**Computed Debye temperature and Young's modulus for crystals of space group C2/m**

Here are 17 crystals of space group C2/m. We calculated their Debye temperature and Young's modulus with PET-OMAD-S, using UPET. The mean atomic mass isn't a calculated result. It follows straight from the formula.

| crystal | elastic Debye temperature (K) | Young's modulus (GPa) | mean atomic mass (u) |
|---|---|---|---|
| Hf3NbN4 | 510.68 | 380 | 86 |
| Zr2Ti3N5 | 708.50 | 350 | 40 |
| YSc2AlN4 | 757.29 | 313 | 33 |
| Ru3WO8 | 540.18 | 270 | 51 |
| TiNb2Al9 | 597.27 | 207 | 40 |
| Ga2O3 | 533.94 | 191 | 37 |
| Na2LiRh3O6 | 479.18 | 156 | 38 |
| Li2HF | 886.14 | 117 | 8 |
| Ti5Se2S2 | 374.02 | 106 | 51 |
| TiW2SnS8 | 266.31 | 65 | 66 |
| GaInS3 | 283.34 | 64 | 56 |
| SrCaMg4Sb4 | 269.36 | 64 | 71 |
| Na2MgSnSe4 | 263.29 | 58 | 63 |
| CdSn5S6 | 234.10 | 57 | 75 |
| HgSn2Pb3Te6 | 159.25 | 48 | 152 |
| NaTlSb2Te4 | 170.73 | 43 | 123 |
| ZnIn | 170.58 | 39 | 90 |

Put the Young's modulus next to the Debye temperature. Mostly, when one goes up, so does the other. But look at Hf3NbN4 and Li2HF. Hf3NbN4 has the higher Young's modulus, 380 GPa against 117 GPa. Yet its Debye temperature is lower: 510.68 K against 886.14 K. Which crystal has the highest Young's modulus? That's Hf3NbN4, at 380 GPa. The lowest belongs to ZnIn, at 39 GPa. Average the Young's modulus over the 3 crystals that contain nitrogen. You get 348 GPa. Over the rest, 106 GPa.